Computed values for crystals that contain silver: density and bulk modulus

These are my r2SCAN results from VASP for 9 crystals that contain silver, listing the density and bulk modulus of each.

```
crystal	density (g/cm³)	bulk modulus (GPa)
AgSe (zinc blende)	6.0	57
LaAg (CsCl type)	7.4	55
Al2AgAsSe2 (I-4m2)	4.5	64
MgAlAg2 (Heusler)	6.6	92
GaAgSe2 (P-4m2)	5.6	59
GaAgHg2Se3S (Cm)	6.7	53
AlAgHg2Te4 (I-42m)	6.6	43
Al2CuAgTe4 (I-4)	5.3	52
ThAg2 (P6/mmm)	10.8	90
```

ThAg2 has the highest density in the table at 10.8 g/cm³, and Al2AgAsSe2 has the lowest density at 4.5 g/cm³. In this set, the density and the bulk modulus don't seem to be connected in any obvious way. With a density of 6.6 g/cm³ for MgAlAg2 and 6.7 g/cm³ for GaAgHg2Se3S, the two are close, yet the bulk modulus comes out at 92 GPa and 53 GPa.

Calculations of this kind don't tell you whether all of these crystals can actually be made, and some of them exist only on paper.